We calculated the maximum gap near the Fermi level, defect formation energy and maximum atomic spin moment of 12 point defects in crystals that contain selenium with PBE, using Quantum ESPRESSO, and list them in the table.

\begin{tabular}{lrrrrr}
\hline
crystal & crystal structure & defect & max. gap near the Fermi level (eV) & defect formation energy (eV) & max. spin moment of an atom (μB) \\
\hline
Na2SeO4 & Fddd & Na vacancy, cell of 27 atoms & 3.4 & 5.0 & 0.078 \\
Cd2SeSO8 & Pm & Cd vacancy (site 2 of 2), cell of 23 atoms & 2.5 & 5.6 & 0.321 \\
Mg2SeS & R3m & Mg vacancy (next to 3 S and 1 Se), cell of 31 atoms & 2.4 & 5.6 & 0.367 \\
ZnAl2Se4 & I-4 & Zn vacancy, cell of 34 atoms & 1.9 & 3.3 & 0.190 \\
Li8SeS3 & Pm-3m & Li-on-Se antisite, cell of 48 atoms & 1.2 & 6.5 & 0.116 \\
TaCu3Se4 & P-43m & Cu-on-Ta antisite, cell of 32 atoms & 1.1 & 4.0 & 0.235 \\
Zn2SeS & R3m & H interstitial, cell of 29 atoms & 1.0 & 2.1 & 0.098 \\
Cs2Se5 & P2\_12\_12\_1 & Cs vacancy (9-fold site), cell of 27 atoms & 1.0 & 2.9 & 0.101 \\
Cs5AgSe3 & P-62m & Cs vacancy (3-fold site), cell of 26 atoms & 1.0 & 1.7 & 0.059 \\
GeAsSe & – & Ge-on-As antisite, sheet, cell of 24 atoms & 1.0 & 1.0 & 0.200 \\
NaCrSe2 & R-3m & Li interstitial, cell of 29 atoms & 0.7 & 0.1 & 3.001 \\
SnSe2 & – & Sn vacancy, sheet, cell of 35 atoms & 0.4 & 4.8 & 0.380 \\
\hline
\end{tabular}

The largest maximum atomic spin moment belongs to the Li interstitial in NaCrSe2 (3.001 μB) and the smallest to the Cs vacancy in Cs5AgSe3 (0.059 μB). For these crystals, there is no evident connection between the maximum atomic spin moment and the maximum gap near the Fermi level.

The defects are neutral, and their energies refer to atoms exchanged with the pure elements.